This step of the workflow collects the change in volume per atom, maximum gap near the Fermi level and substitution energy of 16 point defects in crystals that contain zinc, each calculated with r2SCAN using the unnamed plane-wave code.

| crystal | crystal structure | defect | change in volume (%) | max. gap near the Fermi level (eV) | substitution energy (eV) |
|---|---|---|---|---|---|
| ZnSiN2 | Pna2_1 | Sb-doped, cell of 32 atoms | 4.060 | 2.1 | 6.58 |
| Mg2ZnCdO4 | Pmm2 | Bi-doped, cell of 32 atoms | 5.711 | 2.1 | 3.56 |
| MgZnO2 | P3m1 | Al-doped, cell of 32 atoms | 0.100 | 2.0 | -2.27 |
| ZnGa2O4 | spinel | Pb-doped, cell of 28 atoms | 5.183 | 1.8 | 4.81 |
| ZnSnP2 | I-42d | Lu-doped, cell of 40 atoms | 0.638 | 1.4 | -0.85 |
| ZnAlGaSe4 | I-4 | Ge-doped, cell of 35 atoms | 0.690 | 1.3 | 2.04 |
| Zn4BeTe2Se3 | Imm2 | Ga-doped, cell of 30 atoms | 1.353 | 1.3 | 1.54 |
| ZnS | wurtzite | Pt-doped, cell of 36 atoms | 0.246 | 1.3 | 3.26 |
| MgZn5Te3S3 | Pm | Li-doped, cell of 24 atoms | -0.780 | 1.2 | -0.18 |
| ZnCu2SiSe4 | I-4 | Al-doped, cell of 32 atoms | 1.093 | 0.9 | 1.08 |
| Cu2ZnSnS4 | I-4 | Sc-doped, cell of 32 atoms | -0.181 | 0.7 | -3.17 |
| MgZnCd2TeS3 | Pm | Tl-doped, cell of 32 atoms | 1.613 | 0.6 | 1.63 |
| CaMgZn4As4 | P2/m | Na-doped, cell of 40 atoms | -0.359 | 0.6 | 1.85 |
| InGaZnO4 | R3m | Ir-doped, cell of 28 atoms | 2.016 | 0.5 | 6.01 |
| Cu2ZnSnSe4 | I-4 | Lu-doped, cell of 32 atoms | 0.485 | 0.4 | -2.78 |
| ZnSnAs2 | I-42d | S-doped, cell of 32 atoms | 0.264 | 0.2 | 0.13 |

The largest change in volume per atom in the table belongs to Bi-doped Mg2ZnCdO4 (5.711 %), and the smallest to Li-doped MgZn5Te3S3 (-0.780 %). As a general tendency, the change in volume per atom and the substitution energy rise together: crystals whose change in volume per atom is larger usually have a higher substitution energy. One exception is Lu-doped ZnSnP2 compared with Na-doped CaMgZn4As4: its change in volume per atom is larger, 0.638 % against -0.359 %, but its substitution energy of -0.85 eV is lower than the 1.85 eV of Na-doped CaMgZn4As4. The 4 crystals that contain oxygen have a mean change in volume per atom of 3.252 %, against 0.760 % for the rest.

All defects considered here are neutral. Their energies refer to atoms exchanged with the pure elements.